Below are the change in volume per atom and distance to the site's neighbours of 15 point defects in crystals that contain tin. The values come from GFN1-xTB calculations done in tblite, not from measurement.

```
crystal	crystal structure	defect	change in volume (%)	mean distance to neighbours (Å)
Si3Ge5Sn2	R3m	5% C	-3.5	2.12
Si2GeSn	R3m	B-doped, cell of 28 atoms	-4.5	2.22
SiGeSn	P3m1	B-doped, cell of 36 atoms	-2.7	2.22
Si2Sn	I-4m2	Al-doped, cell of 30 atoms	-2.1	2.43
Si7Sn	Amm2	Al-doped, cell of 32 atoms	-0.1	2.48
Ge5Sn3	Pm	16.7% Ga	-1.4	2.52
Si4Ge3Sn	Pmm2	6.25% P, +4.5% biaxial strain in the (010) plane	-0.6	2.55
Ge3Sn	Fmm2	As-doped, cell of 32 atoms	-1.0	2.55
Si5GeSn2	R3m	As-doped, cell of 48 atoms	0.0	2.57
Si3Sn	Pmma	25% Ga	-1.6	2.61
Ge7Sn	P3m1	In-doped, cell of 32 atoms	-1.1	2.67
Si2Ge9Sn	P3m1	Bi-doped, cell of 48 atoms	0.4	2.68
Si9Sn5	R3m	In-doped, cell of 42 atoms	-0.9	2.68
Si5Sn3	R3m	16.7% Sb, +1.6% biaxial strain in the (0001) plane	0.7	2.71
SiSn	P-6m2	5.56% Pb	0.1	2.73
```

In most cases, the crystal with the larger distance to the site's neighbours also has the larger change in volume per atom. Compare Si3Sn with 25% Ga and Al-doped Si7Sn: Si3Sn with 25% Ga has a larger distance to the site's neighbours, 2.61 Å against 2.48 Å, and still its change in volume per atom of -1.6 % is smaller than the -0.1 % of Al-doped Si7Sn. At the top of the range in distance to the site's neighbours sits SiSn with 5.56% Pb with 2.73 Å, and at the bottom Si3Ge5Sn2 with 5% C with 2.12 Å.